### Calculated band gaps for crystals that contain oxygen

The table lists 12 crystals that contain oxygen together with their band gaps, as calculated with HSE06@PBE in GPAW 26.7.0. For the geometry, we relied on structures relaxed earlier with PBE. We did not calculate the mean atomic mass. It is simply worked out from the formula.

```
crystal,band gap (eV),mean atomic mass (u)
NbBiO4 (P2/c),3.77,61
SiSb2O7 (P6_3/m),3.45,38
KLaZr2O6 (Amm2),5.25,46
K2Si2Sn2O7 (P-3m1),3.38,37
LiBiO2 (R-3m),2.15,62
MgGeO2 (P2_1/m),3.34,32
KSrHfBiO6 (F-43m),2.95,61
BaSrHf2O6 (P4_2/mcm),5.54,68
SrHfO3 (Imma),5.75,63
LiAgSO4 (P6_3),4.52,30
Ba2NbAlO6 (P4/mmm),2.34,49
Ba2ZnB6O12 (R-3),6.59,28
```

Across these crystals, the band gap does not follow the mean atomic mass in any obvious direction. The 3 crystals that contain bismuth have a mean band gap of 2.96 eV, compared with 4.46 eV for the rest.